The effective electron mass, effective hole mass and band gap shown here for 13 crystals of four elements were not measured but calculated, with LDA as implemented in FLEUR MaX-R8.1. The atomic positions and cell shapes were taken from an earlier relaxation with PBE+D3(BJ). Values of the mean atomic mass were taken from the chemical formula and did not come from the calculations.

```
crystal              electron mass (mₑ)  hole mass (mₑ)  band gap (eV)  mean atomic mass (u)
Bi4TeSeS4 (Cm)                    0.174             0.2            0.3                   117
Sb2TeSeS (P2/m)                   0.111             0.2            0.3                    96
Hf2Sn2SeS7 (P3m1)                 0.416             0.5            0.4                    75
Mo2TeSeS2 (R3m)                   0.528             0.9            0.4                    77
Bi4TeSe2S3 (Cm)                   0.181             0.3            0.4                   122
Na4SrTe2F2 (P4/mmm)               0.334             1.0            0.5                    53
WMoTe2Se2 (P-6m2)                 0.697             0.6            0.6                   115
Ga3InSe2S2 (P3m1)                 0.112             0.2            0.7                    68
ZrHfSn2S8 (P3m1)                  0.583             0.8            0.8                    64
Ag4I2BrCl (I4mm)                  0.177             0.4            0.8                   100
Bi2SI2O (P-4m2)                   0.193             0.9            1.1                   120
Bi2SCl2O (P-4m2)                  0.267             0.7            1.1                    89
MgSn2PbO4 (I4mm)                  0.369             1.6            1.6                    67
```

On the whole, the effective hole mass increased with the effective electron mass, so that crystals with a larger effective electron mass mostly had a larger effective hole mass. An exception to this tendency was WMoTe2Se2: its effective electron mass was larger than that of Na4SrTe2F2 (0.697 mₑ against 0.334 mₑ), yet its effective hole mass was smaller (0.6 mₑ against 1.0 mₑ).